### Calculated estimated Vickers hardness and elastic constant C11 of crystals of space group P-43m

The table below lists the estimated Vickers hardness and elastic constant C11 of 18 crystals of space group P-43m, calculated with PBEsol in VASP.

| crystal | estimated Vickers hardness (GPa) | C11 (GPa) |
|---|---|---|
| B4SbAs3 | 17.0 | 247.9 |
| Ga3InN4 | 13.2 | 239.7 |
| AlIn3N4 | 9.8 | 198.4 |
| GaIn3N4 | 9.4 | 190.2 |
| Si7Sn | 7.8 | 136.7 |
| Si3Ge5 | 8.4 | 133.0 |
| Ga4As3N | 6.6 | 126.0 |
| Al4AsP3 | 6.7 | 122.7 |
| Ga3InP4 | 6.9 | 120.9 |
| In3BP4 | 6.2 | 118.7 |
| Ga4SbP3 | 6.8 | 116.3 |
| Al4As3P | 6.2 | 112.6 |
| Si5Sn3 | 6.3 | 108.7 |
| GaAl3As4 | 6.1 | 108.1 |
| Al4Sb3P | 4.8 | 89.7 |
| GaIn3As4 | 4.3 | 83.7 |
| Al3GaSb4 | 4.4 | 80.8 |
| In3BSb4 | 3.6 | 73.3 |

At 247.9 GPa, the elastic constant C11 of B4SbAs3 is the highest listed here. The lowest value, 73.3 GPa, is that of In3BSb4. As a rule, though with some exceptions, the crystals with the higher estimated Vickers hardnesses also have the higher elastic constants C11.

Not every pair follows the pattern. For Ga3InP4 and Ga4As3N, the estimated Vickers hardnesses are 6.9 GPa and 6.6 GPa, so Ga3InP4 has the higher estimated Vickers hardness, yet the elastic constants C11 are 120.9 GPa and 126.0 GPa, and the elastic constant C11 of Ga3InP4 is the lower one. Averaged over the 4 crystals that contain nitrogen, the elastic constant C11 is 188.6 GPa, compared with 118.1 GPa for the rest.